Here we look at 12 crystals of space group P-6m2. Their density, formation energy and volume per atom were calculated with PBEsol, using GPAW 26.7.0, and are given in the table. The mean atomic mass in the table is not a calculated result, since it follows directly from the formula.

```
crystal     density (g/cm³)  formation energy (eV/atom)  volume per atom (Å³)  mean atomic mass (u)
Ti7NbS8                 4.9                      -1.593                14.432                 42.78
GaInBi2O6               8.1                      -1.419                14.391                 69.85
NbVPC                   6.4                      -0.817                12.097                 46.71
Ba2Ag2BiSb              7.3                      -0.721                31.291                136.86
ZrFe6Si5Ge              6.7                      -0.546                12.253                 49.18
ScCdSi                  5.6                      -0.349                18.233                 61.82
Al2Co3Rh3               8.9                      -0.273                12.565                 67.44
Fe3Ge2                  7.9                      -0.126                13.128                 62.56
Ba2Ag2SeC               6.6                      -0.074                24.223                 96.90
In3Ag4Au               10.3                       0.042                19.553                121.61
InAu9Sn2               14.6                       0.043                20.137                177.08
NbAlW                  10.2                       0.175                16.418                101.24
```

In general, the mean atomic mass and the volume per atom go up together, although not in every case. One case that goes against this is GaInBi2O6 compared with ScCdSi. With a mean atomic mass of 69.85 u against 61.82 u, GaInBi2O6 has the higher mean atomic mass, but its volume per atom of 14.391 Å³ is smaller than the 18.233 Å³ of ScCdSi. The 3 crystals that contain silver have a mean volume per atom of 25.022 Å³, compared with 14.850 Å³ for the others.